## Status of the mean nearest-neighbour distance and surface energy calculations for films with (11-20) faces

Below are the mean nearest-neighbour distance and surface energy for 11 films with (11-20) faces. I obtained every value from PET-MAD-S 1.6 calculations run in UPET.

```
crystal          crystal structure    film  mean nearest-neighbour distance (Å)  surface energy (J/m²)
SnPb4Te5(11-20)               R-3m   9.1 Å                                3.033                   0.26
Cd2TeSe(11-20)                P3m1   6.7 Å                                2.655                   0.29
Bi(11-20)                     R-3m  11.5 Å                                2.983                   0.51
Ga2SbAs(11-20)                 R3m   6.2 Å                                2.491                   0.60
In3AsP2(11-20)                P3m1   6.4 Å                                2.548                   0.71
Ge3Pb(11-20)                  P3m1  10.5 Å                                2.566                   0.75
CuPt(11-20)                WC type   6.8 Å                                2.545                   2.04
CoPtO2(11-20)                 R-3m   5.7 Å                                1.876                   2.15
ZrHfN2(11-20)                P-6m2   6.3 Å                                2.148                   2.65
ScTaN2(11-20)             P6_3/mmc   4.6 Å                                2.043                   3.12
Ti2CN(11-20)                  R-3m   6.1 Å                                1.997                   3.44
```

The mean nearest-neighbour distance ranges from 1.876 Å for CoPtO2(11-20) to 3.033 Å for SnPb4Te5(11-20). On the whole, a smaller mean nearest-neighbour distance is mostly found in the crystals whose surface energy is higher. The trend does not hold for Ge3Pb(11-20) and Ga2SbAs(11-20). Although the surface energy of Ge3Pb(11-20) is higher (0.75 J/m² compared with 0.60 J/m²), its mean nearest-neighbour distance of 2.566 Å is larger than the 2.491 Å of Ga2SbAs(11-20).